# Computed defect formation energy and outward shift of the neighbours, point defects in crystals that contain tin

For 13 point defects in crystals that contain tin, the table gives the defect formation energy and outward shift of the neighbours as calculated with r2SCAN in the unnamed plane-wave code.

| crystal | crystal structure | defect | defect formation energy (eV) | mean outward shift of neighbours (Å) |
|---|---|---|---|---|
| BaZnSnSb2 | Cmc2_1 | Ba vacancy, cell of 29 atoms | 3.169 | −0.035 |
| HgSnCO | R3m | Hg vacancy, cell of 63 atoms | 2.294 | 0.221 |
| Si2Ge3SnN8 | Pm | N vacancy (site 8 of 8), cell of 27 atoms | 4.554 | −0.074 |
| SnO2 | Pbcn | O vacancy, cell of 47 atoms | 4.389 | −0.067 |
| La5Sn3 | P6_3/mcm | La vacancy (15-fold site), cell of 31 atoms | 2.471 | −0.017 |
| Si9Sn | R3m | Sn-on-Si antisite (site 9 of 9), cell of 30 atoms | −0.309 | 0.168 |
| Ge3SnTe2Se2 | Pm | Te-on-Se antisite (3-fold site), cell of 32 atoms | 0.378 | 0.119 |
| Si6GeSn3C2 | P3 | Si-on-C antisite (site 1 of 2), cell of 36 atoms | 0.228 | 0.330 |
| Si8Ge5Sn | R3m | Ge-on-Si antisite (site 1 of 8), cell of 42 atoms | −0.037 | 0.036 |
| Si2Sn | C2/m | Sn-on-Si antisite (next to 3 Si and 1 Sn), cell of 36 atoms | 0.328 | 0.168 |
| Si3SnC4 | P3m1 | Sn vacancy, −1.5% biaxial strain in the (0001) plane, cell of 31 atoms | 3.608 | −0.048 |
| Cu3AuSn4 | P2/m | Sn-on-Cu antisite (site 1 of 3), cell of 32 atoms | 1.063 | 0.178 |
| Ge2Sn3C | P3m1 | Ge-on-C antisite, cell of 24 atoms | −2.655 | 0.269 |

The defect formation energy ranges from −2.655 eV for the Ge-on-C antisite in Ge2Sn3C to 4.554 eV for the N vacancy in Si2Ge3SnN8. The table shows a tendency for outward shift of the neighbours to fall where defect formation energy rises. Compare the Hg vacancy in HgSnCO with the Ge-on-Si antisite in Si8Ge5Sn: the Hg vacancy in HgSnCO has the higher defect formation energy, 2.294 eV against −0.037 eV, while its outward shift of the neighbours of 0.221 Å is larger than the 0.036 Å of the Ge-on-Si antisite in Si8Ge5Sn. The defect energies assume neutral defects and atoms exchanged with the pure elements.